The table lists change in volume per atom and distance to the site's neighbours for 8 titanium-doped crystals that contain oxygen. All values are calculated with SevenNet-0 in SevenNet 0.13.0.

```
crystal     crystal structure                                                             defect  change in volume (%)  mean distance to neighbours (Å)
V2ZnO6                     C2                                         Ti-doped, cell of 36 atoms                  −1.5                             1.78
Ba3SrNb2O9              P-3m1                                         Ti-doped, cell of 30 atoms                  −0.8                             1.85
SiGeO4                   Cmmm                                         Ti-doped, cell of 24 atoms                   1.4                             1.95
GeO2                 P4_2/mnm                                         Ti-doped, cell of 24 atoms                   1.5                             1.96
Li2TaNbO6                 R-3                                         Ti-doped, cell of 40 atoms                  −1.1                             1.98
NbAlO4                   Cmmm  Ti-doped, +2% biaxial strain in the (001) plane, cell of 24 atoms                  −0.5                             1.99
ScFeBi2O6                  R3                                         Ti-doped, cell of 40 atoms                   0.0                             2.01
Nb2Cu3O8                  P-1                                         Ti-doped, cell of 26 atoms                  −1.6                             2.03
```

In this table, change in volume per atom does not follow distance to the site's neighbours in any clear way.